# Table of maximum shift of a host atom, outward shift of the neighbours and density of states near the Fermi level for point defects in crystals that contain bismuth

For 10 point defects in crystals that contain bismuth, the table gives maximum shift of a host atom, outward shift of the neighbours and density of states near the Fermi level as calculated with PBEsol in the unnamed plane-wave code.

| crystal | crystal structure | defect | max. shift of a host atom (Å) | mean outward shift of neighbours (Å) | DOS within 0.4 eV of the Fermi level (states/eV per atom) |
|---|---|---|---|---|---|
| Ba3FeBi2O9 | P-3m1 | O vacancy (next to 1 Fe), cell of 29 atoms | 0.499 | 0.003 | 0.18 |
| Li4InAg2Bi | R3m | Bi-on-Li antisite (site 4 of 4), cell of 32 atoms | 0.333 | 0.080 | 0.24 |
| AgSnBi | R-3m | Ag-on-Sn antisite, cell of 24 atoms | 0.207 | -0.093 | 0.27 |
| YBi | rock salt | Y vacancy, cell of 31 atoms | 0.072 | -0.072 | 0.29 |
| InAu3BiSb | P2_1/m | Bi vacancy, cell of 23 atoms | 0.367 | 0.091 | 0.41 |
| TiNiBi2Se6 | R3 | Ti-on-Bi antisite (site 2 of 2), cell of 30 atoms | 0.417 | -0.251 | 0.45 |
| La4Cu3Bi8 | P-4m2 | Cu vacancy (site 2 of 3), cell of 29 atoms | 0.083 | -0.066 | 0.45 |
| Pd9Sn2Bi | P4/mmm | Sn-on-Pd antisite (site 3 of 4), cell of 24 atoms | 0.031 | -0.003 | 0.53 |
| NiBi | NiAs type | Bi-on-Ni antisite, cell of 32 atoms | 0.281 | 0.221 | 0.58 |
| GaFe6Bi | P-6m2 | Fe vacancy (site 2 of 2), cell of 23 atoms | 0.295 | -0.010 | 0.82 |

Here the outward shift of the neighbours says little about the maximum shift of a host atom. The Bi-on-Ni antisite in NiBi has the largest outward shift of the neighbours, 0.221 Å, and the Ti-on-Bi antisite in TiNiBi2Se6 the smallest, -0.251 Å.